r2SCAN calculations in GPAW give the effective hole mass, effective electron mass and volume per atom shown below for 17 crystals of space group P3m1.

```
crystal,hole mass (mₑ),electron mass (mₑ),volume per atom (Å³)
ZrHfTiO6,0.71,2.17,10.3
LaScO3,1.96,1.02,13.9
YScO3,0.95,0.96,12.3
GeC5,0.43,0.44,7.7
YScGaN3,0.67,0.38,11.7
Al3SbAsP,0.27,0.34,24.1
MgPb2Se2S,0.23,0.27,25.4
Ge2PbTe2Se,0.25,0.23,28.6
Zn2BeSeS2,0.39,0.21,18.8
Mg3Zn3Te5S,0.38,0.17,29.1
SnPb5TeSe5,0.12,0.15,29.9
ZnTe,0.24,0.12,28.3
AlIn2AsP2,0.21,0.10,24.7
AlInSbP,0.21,0.10,27.4
Al2Ga2SbAs3,0.18,0.10,24.3
Zn3HgTe4,0.24,0.09,30.1
ZnCdHgTe3,0.15,0.06,32.9
```

Of all entries, ZrHfTiO6 has the largest effective electron mass, at 2.17 mₑ, and ZnCdHgTe3 the smallest, at 0.06 mₑ. Where the effective electron mass is larger, the effective hole mass is usually larger too.

Compared with Zn3HgTe4, SnPb5TeSe5 has a larger effective electron mass (0.15 mₑ, 0.09 mₑ) and still a smaller effective hole mass (0.12 mₑ, 0.24 mₑ). Crystals that contain oxygen (3 in all) average 1.38 mₑ in effective electron mass, against 0.20 mₑ for the remaining ones.